Consider the following 8 crystals that contain tellurium. Their minimum direct gaps were calculated using FLEUR MaX-R8.1 at the WC level, and the results are given in the table. Before these calculations were made, each structure was relaxed using PBEsol. Unlike the other columns, the mean atomic mass needs no calculation beyond the formula itself.

| crystal | mean atomic mass (u) | minimum direct gap (eV) |
|---|---|---|
| Li2Te (antifluorite) | 47.16 | 3.109 |
| Ca2TeSe (R3m) | 71.68 | 2.524 |
| MgZnTeSe (Pmm2) | 74.06 | 1.186 |
| CaTe (rock salt) | 83.84 | 2.508 |
| MgTe2 (Pa-3) | 93.17 | 1.003 |
| YCuTe2 (P3m1) | 101.91 | 1.190 |
| BeCd2Te3 (P3m1) | 102.77 | 1.065 |
| YAgTe2 (P-42_1m) | 112.99 | 0.840 |

Crystals with a higher mean atomic mass tend, on the whole, to have a smaller minimum direct gap. This does not hold for every pair. Although the mean atomic mass of CaTe (83.84 u) is higher than that of MgZnTeSe (74.06 u), the minimum direct gap of CaTe is larger: 2.508 eV against 1.186 eV. The minimum direct gap is largest for Li2Te (3.109 eV) and smallest for YAgTe2 (0.840 eV).